# Crystals that contain scandium: volume per atom and minimum direct gap

For 6 crystals that contain scandium we computed the volume per atom and minimum direct gap at the vdW-DF-cx level in SIESTA. The results are given in the following table. The mean atomic mass column is derived from the formula alone and is not part of the computed results.

| crystal | structure | volume per atom (Å³) | mean atomic mass (u) | minimum direct gap (eV) |
|---|---|---|---|---|
| ScHO2 | Cmc2_1 | 10.277 | 19.5 | 4.49 |
| Ca2ScTaO6 | P4/mmm | 12.806 | 40.2 | 1.81 |
| ScAlBi2O6 | P4/mmm | 11.890 | 58.6 | 1.15 |
| ScInH2F2 | R3m | 15.618 | 33.3 | 1.47 |
| ScCu3Se3 | R-3 | 18.430 | 67.5 | 0.97 |
| ScInN2 | R3m | 15.108 | 46.9 | 1.38 |

Broadly speaking, the crystals whose mean atomic mass is higher are the ones whose minimum direct gap is smaller. The trend does not hold for Ca2ScTaO6 and ScInH2F2. The mean atomic mass is 40.2 u for Ca2ScTaO6 and 33.3 u for ScInH2F2, while the minimum direct gap is 1.81 eV for Ca2ScTaO6, which is larger than the 1.47 eV of ScInH2F2. Looking at the minimum direct gap, ScHO2 comes out on top with 4.49 eV, and ScCu3Se3 comes last with 0.97 eV. If we take only the 3 crystals that contain oxygen, the mean minimum direct gap is 2.48 eV. For the rest it is 1.27 eV. Whether all of these crystals can be made is not something these calculations show, and a few exist only on paper.